For 17 crystals of space group P4/nmm the table gives volume per atom and bulk modulus. The numbers were calculated with PET-MAD-S 1.6, run in UPET.

| crystal | volume per atom (Å³) | bulk modulus (GPa) |
|---|---|---|
| PdMoGe | 15.67 | 167.4 |
| WO3 | 13.89 | 146.5 |
| TiInN2 | 11.20 | 207.9 |
| WSe3 | 32.27 | 29.5 |
| LiZrPb2 | 22.65 | 57.7 |
| CaMgBiF | 22.34 | 47.2 |
| CaCuAs | 19.41 | 61.5 |
| ThNCl | 19.53 | 81.9 |
| BaScGeF | 25.62 | 46.4 |
| RbAgS | 25.60 | 29.0 |
| NaMgBi | 28.90 | 27.3 |
| TaRuN | 11.92 | 263.9 |
| CsLaMoO5 | 18.95 | 36.6 |
| TiRuGe | 16.15 | 150.6 |
| RuSiGe | 15.13 | 139.9 |
| ZrGa2Cu | 16.66 | 101.2 |
| CsZnBi | 35.85 | 15.3 |

Looking at bulk modulus, the range runs from 15.3 GPa for CsZnBi up to 263.9 GPa for TaRuN. Crystals with a larger volume per atom tend to have a lower bulk modulus, though not in every case. Take LiZrPb2 and CsLaMoO5: the volume per atom is larger for LiZrPb2 (22.65 Å³ against 18.95 Å³), but the bulk modulus is higher (57.7 GPa against 36.6 GPa). Averaged over the 3 crystals that contain ruthenium, the bulk modulus is 184.8 GPa, against 75.4 GPa for the rest. Whether all of these crystals can be made is not something these calculations show. Some exist only on paper so far.